### Computed work function and density of states near the Fermi level for films with (10-10) faces

For 14 films with (10-10) faces, the work function and density of states near the Fermi level given in the table were obtained from PBEsol calculations performed with GPAW.

| crystal | crystal structure | film | work function (eV) | DOS within 0.2 eV of the Fermi level (states/eV per atom) |
|---|---|---|---|---|
| Ti3Be2Ga(10-10) | P-3m1 | 7.3 Å | 3.86 | 1.22 |
| Au3TeS2(10-10) | – | 10 Å, Te at the surface | 5.09 | 0.87 |
| Al2CoNiCu2(10-10) | – | 7 Å, Co at the surface | 4.89 | 0.83 |
| NiBi(10-10) | NiAs type | 14.2 Å | 4.22 | 0.72 |
| ZrNbC2(10-10) | R-3m | 4.6 Å | 4.08 | 0.67 |
| WMo2(10-10) | CdI2 type | 15.4 Å | 4.17 | 0.64 |
| Al2CdPt(10-10) | P-3m1 | 3.6 Å | 3.48 | 0.60 |
| CoNi2Si6(10-10) | P-3m1 | 6.6 Å | 4.88 | 0.54 |
| MoN(10-10) | P6_3/mmc | 9.8 Å | 4.86 | 0.48 |
| Ge3C(10-10) | P6_3mc | 6.2 Å | 4.63 | 0.47 |
| Ru2B3(10-10) | P6_3/mmc | 5.0 Å | 5.17 | 0.46 |
| Li5Al4(10-10) | P-3m1 | 3.8 Å | 2.47 | 0.44 |
| Si2GeC(10-10) | P6_3mc | 8.8 Å | 5.05 | 0.36 |
| Al3Pt2(10-10) | P-3m1 | 10.9 Å | 4.79 | 0.29 |

The density of states near the Fermi level is highest for Ti3Be2Ga(10-10) (1.22 states/eV per atom) and lowest for Al3Pt2(10-10) (0.29 states/eV per atom). In this set of crystals, knowing the work function gives little indication of the density of states near the Fermi level. Au3TeS2(10-10) and Ru2B3(10-10) are almost equal in work function, at 5.09 eV and 5.17 eV, but their densities of states near the Fermi level of 0.87 states/eV per atom and 0.46 states/eV per atom are clearly distinct.